**Density of states near the Fermi level and work function for a set of films with (001) faces**

For 9 films with (001) faces, the density of states near the Fermi level and work function were calculated with optB88-vdW, using CP2K 2026.2. The values are given in the table below. The geometries were taken from an earlier relaxation with PBE.

```
crystal	crystal structure	film	DOS within 0.2 eV of the Fermi level (states/eV per atom)	work function (eV)
CaSi(001)	Cmcm	7.8 Å	0.5	3.733
ZrC(001)	rock salt	14.1 Å	0.2	4.408
Ta2C(001)	Fd-3m	8.8 Å	0.7	4.302
TiWO4(001)	P2_1/c	7.5 Å	0.4	4.595
Mo(001)	bcc	6.3 Å	1.3	4.088
PdSi(001)	P2_13	7.3 Å	0.3	4.719
TiGe2(001)	Fddd	11.0 Å	0.8	4.258
Ge3S2O4(001)	–	9 Å, S at the surface	0.1	4.804
PtBiTe(001)	P2_13	10.1 Å	0.4	4.319
```

As a rule, the crystals with the higher density of states near the Fermi level are those with the smaller work function. An exception is found in TiGe2(001) and CaSi(001): TiGe2(001) has the higher density of states near the Fermi level of the two (0.8 states/eV per atom against 0.5 states/eV per atom), yet its work function is larger than that of CaSi(001) (4.258 eV against 3.733 eV).